The volume per atom and density in this table came from SevenNet-0 calculations run in SevenNet, one for each of the 13 crystals of space group R-3c that contain oxygen.

| crystal | volume per atom (Å³) | density (g/cm³) |
|---|---|---|
| Bi2O3 | 16.718 | 9.256 |
| LaInO3 | 14.499 | 6.911 |
| Lu2O3 | 13.643 | 9.687 |
| LaGaO3 | 12.156 | 7.011 |
| CdCO3 | 12.019 | 4.764 |
| NbCuO3 | 11.460 | 5.925 |
| NiBiO3 | 11.397 | 9.198 |
| LaAlO3 | 11.146 | 6.373 |
| InBO3 | 10.891 | 5.295 |
| DyAlO3 | 10.351 | 7.619 |
| MgCO3 | 9.646 | 2.903 |
| VBO3 | 9.409 | 3.874 |
| NiCO3 | 9.268 | 4.253 |

When we lined up density against volume per atom, the crystals with a higher density mostly had a larger volume per atom too, though not in every case. DyAlO3 and CdCO3 were among the cases that broke the trend. With 7.619 g/cm³, DyAlO3 had a density that was higher than the 4.764 g/cm³ of CdCO3, and still its volume per atom of 10.351 Å³ was smaller than the 12.019 Å³ of CdCO3.

The rule we used was density = mean atomic mass / volume per atom. With u and Å³ as units, we multiplied by 1.6605 to get g/cm³. With almost equal densities (9.256 g/cm³ for Bi2O3, 9.198 g/cm³ for NiBiO3), the two still differed clearly in volume per atom, 16.718 Å³ against 11.397 Å³. Going down the group in the series LaAlO3 11.146 Å³, LaGaO3 12.156 Å³, LaInO3 14.499 Å³, the volume per atom rose at every step. Bi2O3 stood out with the largest volume per atom of the set, 16.718 Å³, and NiCO3 with the smallest volume per atom, 9.268 Å³.